This table gathers calculated values of formation energy, volume per atom and maximum atomic spin moment for 9 crystals of space group P-3m1. The calculations used PBE and were run in VASP 6.6.1.

```
crystal	formation energy (eV/atom)	volume per atom (Å³)	max. spin moment of an atom (μB)
Cs2LiFeF6	-2.64	18.2	4.12
Mn2ZnTe3	-0.14	24.0	4.09
ScFeAu2O4	-1.47	13.5	3.96
CrPtSe2	-0.15	18.4	3.05
CrCuS2	-0.45	15.2	2.87
FeNi2Pt	-0.02	12.6	2.76
ScVFe4	-0.14	12.9	1.80
LaTiAl2O6	-2.87	11.9	0.89
ScHfCr4	0.04	14.9	0.00
```

The maximum atomic spin moment and the volume per atom broadly rise together: where the maximum atomic spin moment is larger, the volume per atom is mostly larger. Compare FeNi2Pt and ScHfCr4: the maximum atomic spin moment is larger for FeNi2Pt (2.76 μB against 0.00 μB), while the volume per atom of FeNi2Pt is smaller (12.6 Å³ against 14.9 Å³). At the two ends of the maximum atomic spin moment range sit Cs2LiFeF6, with 4.12 μB, and ScHfCr4, with 0.00 μB.